Calculated density, band gap and lattice parameter a of crystals of space group Pmn2_1 that contain tellurium

The table lists the density, band gap and lattice parameter a of 9 crystals of space group Pmn2_1 that contain tellurium, calculated with PBEsol in the unnamed plane-wave code. The mean atomic mass needs no calculation beyond the formula.

\begin{tabular}{lrrrr}
\hline
crystal & density (g/cm³) & band gap (eV) & mean atomic mass (u) & a (Å) \\
\hline
ZnCdTe2 & 5.82 & 0.841 & 108 & 4.413 \\
In2TeS & 5.89 & 0.555 & 97 & 4.192 \\
OsTeSe & 10.73 & 0.541 & 132 & 3.940 \\
RuTeSe & 8.42 & 0.479 & 103 & 3.893 \\
FeCoTeC & 8.00 & 0.000 & 64 & 3.581 \\
FeSbTeC & 7.03 & 0.000 & 79 & 3.504 \\
FeRuTeC & 8.40 & 0.000 & 74 & 3.225 \\
FeIrTeC & 10.92 & 0.000 & 97 & 3.116 \\
MnCoTeC & 7.74 & 0.000 & 63 & 2.946 \\
\hline
\end{tabular}

The lattice parameter a is largest for ZnCdTe2 and smallest for MnCoTeC, at 4.413 Å and 2.946 Å. As a rule, where the band gap is larger, the lattice parameter a is larger too. For the 5 crystals that contain carbon, the mean lattice parameter a is 3.274 Å. For the rest it is 4.109 Å.